**Density of states near the Fermi level, density and mean nearest-neighbour distance of crystals of two elements**

The values below are calculated with PBE in VASP 6.6.1 and cover the density of states near the Fermi level, density and mean nearest-neighbour distance of 9 crystals of two elements. We take the mean atomic mass from the formula, so it does not depend on the calculations.

```
crystal    structure  DOS within 0.2 eV of the Fermi level (states/eV per atom)  density (g/cm³)  mean atomic mass (u)  mean nearest-neighbour distance (Å)
HfN        rock salt                                                       0.31           13.712                  96.2                                2.267
AlGa3         P4/mmm                                                       0.40            5.391                  59.0                                2.902
InP          WC type                                                       0.51            5.483                  72.9                                2.811
TaMo4           Fmmm                                                       0.53           11.552                 113.0                                2.731
HfPt5          F-43m                                                       0.56           18.909                 192.3                                2.762
YPt2     cubic Laves                                                       0.58           13.997                 159.7                                2.875
CaPt5         P6/mmm                                                       0.61           15.165                 169.2                                2.766
Mo3Sb2          R-3m                                                       0.77            8.931                 106.3                                2.764
ZrCu         WC type                                                       0.97            7.079                  77.4                                2.838
```

The highest density belongs to HfPt5, with 18.909 g/cm³. At the other end, the density of AlGa3 is lowest, with 5.391 g/cm³. Crystals with a higher mean atomic mass tend to have a higher density as well, although the trend is not strict.

TaMo4 departs from this trend: its mean atomic mass is higher than that of HfN (113.0 u against 96.2 u), yet its density is lower (11.552 g/cm³ against 13.712 g/cm³). Density is the mean atomic mass over the volume per atom. For TaMo4, the volume per atom of 16.24 Å³, against 11.65 Å³ for HfN, outweighs the heavier atoms, so TaMo4 is the less dense crystal. Separating the 3 crystals that contain platinum from the rest gives mean values of density of 16.024 g/cm³ and 8.691 g/cm³, respectively. Volumes from PBE usually exceed measured values slightly, so the resulting densities are slightly too low.